### Computed density and mean nearest-neighbour distance, crystals that contain zirconium

For each of 19 crystals that contain zirconium, the density and mean nearest-neighbour distance were calculated with PBEsol using VASP 6.6.1 and are given in the table below. Whether all listed crystals can be made is not established by these calculations. Some are known only on paper.

| crystal | structure | density (g/cm³) | mean nearest-neighbour distance (Å) |
|---|---|---|---|
| Ba3Zr2S7 | I4/mmm | 4.335 | 2.675 |
| ZrSi2N4 | Cc | 4.503 | 1.765 |
| ZrTiO4 | P4/mmm | 5.613 | 2.119 |
| BaSrZr2O6 | Pmm2 | 5.789 | 2.217 |
| ZrNbSi2 | Pmc2_1 | 6.176 | 2.535 |
| Sr2ZrPbO6 | Pmm2 | 6.420 | 2.170 |
| ZrVCN | P3m1 | 6.587 | 2.155 |
| Zr2V3Fe | R-3m | 7.064 | 2.621 |
| ZrHfW2N4O4 | Cm | 7.618 | 1.936 |
| PbZrO3 | R3m | 7.944 | 2.105 |
| ZrHfTiN3 | P3m1 | 9.177 | 2.191 |
| ZrHfPb2O6 | I4/m | 9.386 | 2.184 |
| ZrHf3Si3Ge | Pm | 9.546 | 2.574 |
| ZrTaRuN3 | P-6 | 10.161 | 2.112 |
| ZrRu3C | Pm-3m | 10.169 | 2.192 |
| ZrHfN2 | Pmma | 10.685 | 2.262 |
| ZrTaCN | R-3m | 10.790 | 2.233 |
| ZrAuPb2 | P4/nmm | 12.802 | 3.023 |
| ZrHf2WN4 | P2/m | 12.914 | 2.213 |

Sorting by mean nearest-neighbour distance gives no clear ordering of the density. The mean nearest-neighbour distance of ZrVCN, 2.155 Å, is close to that of ZrRu3C, 2.192 Å. Their densities differ clearly: 6.587 g/cm³ against 10.169 g/cm³. The mean nearest-neighbour distance is largest for ZrAuPb2, at 3.023 Å, and smallest for ZrSi2N4, at 1.765 Å.